Crystals with the bcc structure and their computed Drude plasma energy, product of resistivity and mean free path and elastic constant C12

This table covers 6 crystals with the bcc structure. The columns give Drude plasma energy, product of resistivity and mean free path and elastic constant C12, calculated with PBE using VASP 6.6.1.

| crystal | Drude plasma energy (eV) | resistivity × mean free path (×10⁻¹⁶ Ω m²) | C12 (GPa) |
|---|---|---|---|
| Co | 7.8 | 4.092 | 211 |
| Ta | 8.7 | 4.290 | 162 |
| In | 9.9 | 7.497 | 34 |
| Au | 9.0 | 8.431 | 141 |
| K | 4.2 | 22.255 | 3 |
| Rb | 3.7 | 25.667 | 3 |

Sorting by the elastic constant C12 roughly sorts the crystals by the product of resistivity and mean free path in reverse. One exception involves Au and In. Of the two, Au has the higher elastic constant C12, 141 GPa to 34 GPa. Its product of resistivity and mean free path, at 8.431 ×10⁻¹⁶ Ω m², is larger than the 7.497 ×10⁻¹⁶ Ω m² of In.